**Crystals of three elements and their computed mean nearest-neighbour distance, elastic constant C33 and bulk modulus**

These are my PBE+D4 results from CP2K for 8 crystals of three elements, listing the mean nearest-neighbour distance, elastic constant C33 and bulk modulus of each.

\begin{tabular}{lrrr}
\hline
crystal & mean nearest-neighbour distance (Å) & C33 (GPa) & bulk modulus (GPa) \\
\hline
Al2SbAs (P3m1) & 2.5186 & 131.12 & 61 \\
Zn2SeS (P-4m2) & 2.3744 & 95.26 & 70 \\
Al2GaAs3 (P3m1) & 2.4553 & 143.42 & 72 \\
Al2SbP (P-4m2) & 2.4674 & 101.33 & 68 \\
GaInS2 (P-6m2) & 2.4456 & 49.19 & 37 \\
KBiO2 (R-3m) & 2.5350 & 106.69 & 71 \\
In3SbP2 (P3m1) & 2.6018 & 102.03 & 54 \\
Al2SeS (P-6m2) & 2.3825 & 41.60 & 35 \\
\hline
\end{tabular}

In general, the bulk modulus and the elastic constant C33 go up together here. Where the bulk modulus is higher, the elastic constant C33 tends to be higher too. I'd point to Zn2SeS and Al2SbAs as one exception. The bulk modulus is 70 GPa for Zn2SeS and 61 GPa for Al2SbAs, while the elastic constant C33 is 95.26 GPa for Zn2SeS and 131.12 GPa for Al2SbAs, so the elastic constant C33 of Zn2SeS is lower despite its higher bulk modulus. Of all the entries, Al2GaAs3 comes out with the highest elastic constant C33 (143.42 GPa), while the lowest elastic constant C33 belongs to Al2SeS (41.60 GPa).